**Memo on mean nearest-neighbour distance, surface energy and work function of films with (100) faces**

The table below lists the mean nearest-neighbour distance, surface energy and work function of 16 films with (100) faces, which I calculated with PBE in VASP.

| crystal | crystal structure | film | mean nearest-neighbour distance (Å) | surface energy (J/m²) | work function (eV) |
|---|---|---|---|---|---|
| NiPtSi2(100) | Pmn2_1 | 7.0 Å | 2.32 | 1.570 | 4.84 |
| Ag2PdO2(100) | Immm | 9.2 Å | 2.14 | 1.085 | 4.80 |
| Pt2SiGe(100) | Pmn2_1 | 5.5 Å | 2.43 | 1.214 | 4.75 |
| Ni2CuSn(100) | Ama2 | 8.6 Å | 2.56 | 1.140 | 4.64 |
| NiGe(100) | Pnma | 10.8 Å | 2.38 | 1.695 | 4.62 |
| Co4Ir(100) | C2/m | 10.9 Å | 2.46 | 2.228 | 4.58 |
| TaWN2(100) | Imm2 | 7.3 Å | 2.14 | 2.261 | 4.56 |
| TiTaRu2(100) | Pmma | 8.9 Å | 2.62 | 2.179 | 4.55 |
| HfCo2Si2(100) | I4/mmm | 5.6 Å | 2.33 | 2.550 | 4.53 |
| GaSb(100) | I-4m2 | 13.9 Å | 2.84 | 0.333 | 4.20 |
| TaW(100) | Cmmm | 9.7 Å | 2.72 | 3.460 | 4.00 |
| NbW2(100) | I4/mmm | 4.8 Å | 2.65 | 3.599 | 3.78 |
| LaNi2B2C(100) | I4/mmm | 7.6 Å | 1.87 | 1.652 | 3.74 |
| CaMnBi2(100) | P4/nmm | 9.1 Å | 2.90 | 0.473 | 3.64 |
| HfNb2C3(100) | C2/m | 4.8 Å | 2.19 | 3.327 | 3.62 |
| CaHfTeO2(100) | I4mm | 5.7 Å | 2.27 | 1.121 | 3.28 |

NbW2(100) has the highest surface energy in the table, at 3.599 J/m², and GaSb(100) the lowest surface energy, at 0.333 J/m². There is no consistent pattern linking work function to surface energy among these entries.

Mean surface energy: 3.107 J/m² for the 3 crystals that contain tungsten, 1.582 J/m² for the others. A close match in work function does not mean a close match in surface energy. NbW2(100) (3.78 eV) and LaNi2B2C(100) (3.74 eV) show this, with surface energies of 3.599 J/m² and 1.652 J/m².